The table gives volume per atom and formation energy for 11 crystals that contain copper, calculated with LDA in SIESTA. Mean atomic masses come from the formulas, not from the calculations.

```
crystal     structure  mean atomic mass (u)  volume per atom (Å³)  formation energy (eV/atom)
InCuI4          P-3m1                114.33                 30.15                       -0.68
Cu2SbBr          P3m1                 82.19                 22.59                        0.03
Ni5CuSn6        P-3m1                 89.11                 16.46                       -0.18
Ni3CuSn2       P6/mmm                 79.51                 15.05                        0.06
YCu5           P6/mmm                 67.77                 13.69                       -0.20
Al6Cu4IrRu       P2/m                 59.11                 13.64                       -0.28
CuSnO2         P4/nmm                 53.56                 13.39                       -1.07
Al6CoCu4Ru       P2/m                 48.01                 13.16                       -0.22
Al3NiCuRu        Amm2                 50.71                 12.29                       -0.57
Zn4NiCu3       I4/mmm                 63.86                 11.51                       -0.17
CuO2             Cmcm                 31.85                  8.75                       -0.36
```

- Volume per atom ranges from 8.75 Å³ for CuO2 to 30.15 Å³ for InCuI4.
- Volume per atom and mean atomic mass tend to rise together in this table.
- An exception is CuSnO2. Its volume per atom, 13.39 Å³, is larger than that of Zn4NiCu3, 11.51 Å³, but its mean atomic mass, 53.56 u, is lower than the 63.86 u of Zn4NiCu3.

Some of these crystals exist only on paper, and calculations like these do not tell whether all of them can be made.